Calculations with PET-OMAD-S in UPET 0.3.1 gave the formation energy, volume per atom and maximum zone-centre phonon frequency without LO shift of 10 crystals of space group Pmm2, which are listed in the table. No calculation was needed for the mean atomic mass, which followed from the formula.

\begin{tabular}{lrrrr}
\hline
crystal & formation energy (eV/atom) & volume per atom (Å³) & max. phonon at Γ, no LO shift (cm⁻¹) & mean atomic mass (u) \\
\hline
ZrMoSnC & 0.70 & 18.76 & 664.72 & 79 \\
Ag3AuPb3Sb & 0.08 & 23.32 & 128.45 & 158 \\
In3Ag3Sn2 & 0.06 & 22.30 & 149.94 & 113 \\
Ge5Sn7 & 0.04 & 29.56 & 227.58 & 100 \\
Ag5AuSn2 & -0.06 & 18.14 & 154.07 & 122 \\
Zn2Cd3Pt3 & -0.23 & 16.06 & 202.53 & 132 \\
Ti2TaAl5 & -0.35 & 15.72 & 353.49 & 51 \\
HfV3Si4 & -0.38 & 14.03 & 428.72 & 55 \\
Zr3Ti5Si8 & -0.61 & 15.61 & 394.62 & 46 \\
Zr3HfSi4 & -0.62 & 17.54 & 362.34 & 71 \\
\hline
\end{tabular}

Across the table, the volume per atom ranged from 14.03 Å³ for HfV3Si4 to 29.56 Å³ for Ge5Sn7. A larger volume per atom tended to go with a higher formation energy. An exception appeared between Ge5Sn7 and ZrMoSnC. The volume per atom was 29.56 Å³ for Ge5Sn7 and 18.76 Å³ for ZrMoSnC, but the formation energy was 0.04 eV/atom and 0.70 eV/atom, so the formation energy of Ge5Sn7 was lower. For the 4 entries that contain tin, the mean volume per atom came to 22.19 Å³. For the others it came to 17.05 Å³.